Computed surface energy and mean nearest-neighbour distance in films that contain nitrogen

This table holds 14 films that contain nitrogen. The surface energy and mean nearest-neighbour distance shown for each were calculated with MACE-MPA-0 in MACE.

| crystal | crystal structure | film | surface energy (J/m²) | mean nearest-neighbour distance (Å) |
|---|---|---|---|---|
| GaInN2(11-20) | P3m1 | 6.7 Å | 1.2 | 1.96 |
| Y2Sc3N5(100) | C2/m | 14.2 Å | 2.5 | 2.22 |
| ZrHf2TiN4(010) | C2/m | 4.7 Å | 2.6 | 2.16 |
| YInN2(001) | I4_1/amd | 7.0 Å | 0.9 | 2.33 |
| ScAlN2(11-20) | P3m1 | 10.0 Å | 1.4 | 1.91 |
| Nb2Cr2CN(010) | P2_1/m | 9.1 Å | 2.6 | 2.01 |
| InN(110) | zinc blende | 10.6 Å | 1.3 | 2.15 |
| AlIn2P2N(11-20) | P3m1 | 3.8 Å | 0.5 | 2.21 |
| VWCN(11-20) | R3m | 4.5 Å | 2.2 | 2.01 |
| TaNO(001) | C2/m | 12.8 Å | 1.0 | 1.95 |
| TiNbN2(001) | I4_1/amd | 4.3 Å | 1.4 | 2.18 |
| Ti2CN(11-20) | R-3m | 9.0 Å | 3.1 | 2.06 |
| TaNbCN(11-20) | P3m1 | 4.5 Å | 2.5 | 2.11 |
| TaN(11-20) | WC type | 7.3 Å | 2.7 | 2.13 |

No crystal in the table has a mean nearest-neighbour distance above that of YInN2(001) (2.33 Å) or below that of ScAlN2(11-20) (1.91 Å). Mean nearest-neighbour distance does not follow surface energy here in any way I can make out.